We calculated density, lattice parameter c, mean nearest-neighbour distance and lattice parameter b for 6 crystals of space group P2/m that contain silver. The method was PBEsol, and the program was CP2K.

```
crystal    density (g/cm³)   c (Å)  mean nearest-neighbour distance (Å)   b (Å)
Ta3Ag                 15.5  5.4810                               2.7348  4.7166
ZrCrAgSe4              6.0  6.6285                               2.6147  3.7295
Nb3Ag                  9.2  5.5781                               2.6992  4.7104
AgMo3                 10.4  5.5271                               2.6472  4.4483
ZrCrAgTe4              6.6  6.9870                               2.8273  3.9886
ZrCrAgS4               4.6  6.3624                               2.4708  3.5638
```

On the whole, the density drops as the lattice parameter c rises. The tendency does not hold for ZrCrAgTe4 and ZrCrAgS4. ZrCrAgTe4 has a larger lattice parameter c (6.9870 Å vs. 6.3624 Å). Its density is nonetheless higher (6.6 g/cm³ vs. 4.6 g/cm³).